**Density, volume per atom and density of states near the Fermi level for a set of crystals that contain titanium**

For 15 crystals that contain titanium, the table gives the density, volume per atom and density of states near the Fermi level as calculated with r2SCAN. The calculations were run in VASP. The mean atomic mass in the table is not a result of the calculations. It follows directly from the formula.

| crystal | structure | density (g/cm³) | volume per atom (Å³) | mean atomic mass (u) | DOS within 0.2 eV of the Fermi level (states/eV per atom) |
|---|---|---|---|---|---|
| TiHS2 | Cmcm | 3.08 | 15.2 | 28 | 0.39 |
| Ti3Al | Cu3Au type | 4.29 | 16.5 | 43 | 0.97 |
| YScTi2O6 | P3m1 | 4.82 | 11.2 | 33 | 0.37 |
| Ti3PO2 | P-3m1 | 4.95 | 11.5 | 34 | 0.71 |
| Ti4CN3 | Cmmm | 5.27 | 9.7 | 31 | 0.36 |
| Ti2SiGe3 | Cm | 5.34 | 17.7 | 57 | 0.51 |
| ZrTiSe4 | R-3m | 5.96 | 21.1 | 76 | 0.45 |
| TiTaNbSi6 | P2 | 6.31 | 14.3 | 54 | 0.24 |
| TiAl3CuPt | Amm2 | 7.41 | 14.5 | 65 | 0.43 |
| TiTaVB3 | Imm2 | 7.75 | 11.2 | 52 | 0.26 |
| TiCo3Ru3Mo | P4mm | 10.21 | 12.7 | 78 | 1.09 |
| TiTa3Nb2C3 | Cm | 10.88 | 13.8 | 90 | 0.35 |
| TiTa2NbN4 | P2/m | 11.11 | 10.4 | 70 | 0.43 |
| TiTa2W2C5 | I4/mmm | 13.06 | 10.6 | 84 | 0.36 |
| TiCuPtW | P4mm | 13.73 | 14.8 | 123 | 0.96 |

On the whole, the density tends to be higher where the mean atomic mass is higher. Ti3Al and Ti4CN3 go against this. The mean atomic mass of Ti3Al is higher (43 u against 31 u), but its density is lower than that of Ti4CN3 (4.29 g/cm³ against 5.27 g/cm³). The larger volume per atom of Ti3Al accounts for its lower density. It is 16.5 Å³, against 9.7 Å³ for Ti4CN3, which more than makes up for the heavier atoms of Ti3Al.